## Minimum direct gap and effective hole mass of crystals that contain phosphorus

For 8 crystals that contain phosphorus, the table gives the minimum direct gap and effective hole mass. These values come from calculations with PBEsol, carried out in FLEUR. Before these calculations, the structures had been relaxed with a different method, PBE. Unlike the other columns, the mean atomic mass needs no calculation beyond the chemical formula.

| crystal | structure | minimum direct gap (eV) | hole mass (mₑ) | mean atomic mass (u) |
|---|---|---|---|---|
| BP | wurtzite | 2.69 | 0.36 | 20.89 |
| AlP | wurtzite | 2.27 | 0.43 | 28.98 |
| SrMg2P2 | P-3m1 | 2.07 | 0.33 | 39.64 |
| Li6AsP | P-6m2 | 1.91 | 0.52 | 18.44 |
| GaP | zinc blende | 1.50 | 0.19 | 50.35 |
| Al3AsP2 | Imm2 | 1.48 | 0.30 | 36.30 |
| GaP | wurtzite | 1.20 | 0.23 | 50.35 |
| Al4P3N | P-43m | 0.54 | 0.40 | 26.86 |

No crystal in the table exceeds Li6AsP in effective hole mass, which reaches 0.52 mₑ there, and none falls below GaP (zinc blende), at 0.19 mₑ. As a rule, though not a strict one, the crystals with a larger effective hole mass are those with a lower mean atomic mass. AlP does not fit this tendency: its effective hole mass is larger than that of BP (0.43 mₑ against 0.36 mₑ), yet its mean atomic mass is higher (28.98 u against 20.89 u).